Table of density and mean nearest-neighbour distance for crystals of space group Pm

The table lists the density and mean nearest-neighbour distance of 10 crystals of space group Pm, as calculated with PBEsol in VASP. The mean atomic mass column follows directly from the formula, not from the calculations.

```
crystal         density (g/cm³)  mean nearest-neighbour distance (Å)  mean atomic mass (u)
Zn2Hg4Te3SeS2              7.18                                2.546                121.58
In5Ni2AuPd2               10.04                                2.653                110.13
Mg3ZnCd4Te5Se3             4.97                                2.646                 91.43
Cd3Pd3P2                   8.58                                2.485                 89.80
Ta2NbPC2                  10.35                                2.189                 84.97
ZrHfTi2Se8                 6.54                                2.603                 83.10
Mg2BeCd2HgSe6              5.20                                2.469                 79.74
Ni2AgPdSi4                 6.73                                2.348                 55.50
BaSnC2S2N2Cl2              3.45                                1.900                 44.31
V3Ga3N8                    4.52                                1.821                 33.86
```

Crystals with a higher mean atomic mass tend to have a larger mean nearest-neighbour distance as well. An exception is Zn2Hg4Te3SeS2: its mean atomic mass is higher than that of Mg3ZnCd4Te5Se3 (121.58 u against 91.43 u), yet its mean nearest-neighbour distance is smaller (2.546 Å against 2.646 Å). The largest mean nearest-neighbour distance in the table is found for In5Ni2AuPd2 (2.653 Å), the smallest for V3Ga3N8 (1.821 Å).